### The band gaps of crystals of space group R3m that contain oxygen from calculation

Here we turn to 9 crystals of space group R3m that contain oxygen. Their band gaps, as listed in the table, come from calculations with r2SCAN performed in VASP. Relaxation of the crystal structures had been carried out with PBEsol before the present calculations. Strictly speaking, the mean atomic mass is not an outcome of the calculations but a consequence of the composition given by the formula.

| crystal | mean atomic mass (u) | band gap (eV) |
|---|---|---|
| RuBiO3 | 72 | 0.00 |
| CoPdSeO | 65 | 0.00 |
| Sr2SeSO2 | 53 | 0.89 |
| Zn4CdO5 | 45 | 0.51 |
| Ca2SeSO2 | 37 | 0.33 |
| HfSi3O8 | 33 | 5.05 |
| Mg2SeSO2 | 32 | 0.00 |
| Ti3GeO8 | 29 | 3.97 |
| Be2SeSO2 | 27 | 0.00 |

Across these crystals, mean atomic mass and band gap appear to vary independently of one another.